This table collects the density of states near the Fermi level and work function of 10 films with (001) faces that contain gold. The values come from PBE calculations carried out in GPAW 26.7.0. All structures had been relaxed with PBEsol before these calculations.

\begin{tabular}{lrrrr}
\hline
crystal & crystal structure & film & DOS within 0.2 eV of the Fermi level (states/eV per atom) & work function (eV) \\
\hline
AuSb2(001) & Pa-3 & 10.0 Å & 0.35 & 4.152 \\
MnAu2(001) & I4/mmm & 12.9 Å & 0.48 & 4.622 \\
Nb3Au2(001) & – & 8 Å, Au at the surface & 1.10 & 4.731 \\
Sr2AuC(001) & – & 10 Å, Au at the surface & 0.95 & 2.854 \\
AuO2(001) & I4\_1/amd & 9.5 Å & 1.00 & 5.733 \\
Au(001) & fcc & 10.2 Å & 0.23 & 4.652 \\
ZrHfAu(001) & – & 12 Å, Zr at the surface & 1.13 & 3.991 \\
Hf2Au(001) & – & 12 Å, Hf at the surface & 1.40 & 4.055 \\
BeAu(001) & P2\_13 & 11.6 Å & 0.20 & 4.157 \\
TiAu4(001) & I4/m & 4.0 Å & 0.71 & 4.727 \\
\hline
\end{tabular}

The data give no clear trend of work function with density of states near the Fermi level. No crystal in the table exceeds the density of states near the Fermi level of Hf2Au(001), which is 1.40 states/eV per atom. None falls below that of BeAu(001), which is 0.20 states/eV per atom.